Point defects in crystals that contain zinc, substitution energy and distance to the site's neighbours

Listed below are substitution energy and distance to the site's neighbours of 8 point defects in crystals that contain zinc. All values were calculated with PET-OMat-S using UPET 0.3.1.

| crystal | crystal structure | defect | substitution energy (eV) | mean distance to neighbours (Å) |
|---|---|---|---|---|
| LaZnNi | P-62m | Fe-doped, cell of 27 atoms | 1.26 | 2.588 |
| Mg2ZnO3 | P-3m1 | Cu-doped, cell of 24 atoms | 2.18 | 2.165 |
| ZnI2 | – | S-doped, sheet, cell of 36 atoms | 1.29 | 2.256 |
| ZnIn2S4 | spinel | Li-doped, cell of 28 atoms | -0.37 | 2.463 |
| ZnAl | WC type | Sn-doped, cell of 36 atoms | 0.81 | 2.949 |
| MgZnSeS | P3m1 | Cl-doped, cell of 48 atoms | 0.32 | 2.682 |
| HfZn2 | cubic Laves | Mn-doped, cell of 24 atoms | 0.85 | 3.045 |
| MgZnSiO4 | I2_12_12_1 | In-doped, cell of 28 atoms | 1.63 | 2.200 |

Where the distance to the site's neighbours is larger, the substitution energy is mostly lower. The tendency fails for Mn-doped HfZn2 and Li-doped ZnIn2S4: distance to the site's neighbours 3.045 Å against 2.463 Å, substitution energy 0.85 eV against -0.37 eV. The crystal with the larger distance to the site's neighbours, Mn-doped HfZn2, has the higher substitution energy. Of all entries, Cu-doped Mg2ZnO3 has the highest substitution energy (2.18 eV) and Li-doped ZnIn2S4 the lowest (-0.37 eV). The defects carry no charge, and their energies assume exchange of atoms with the pure elements.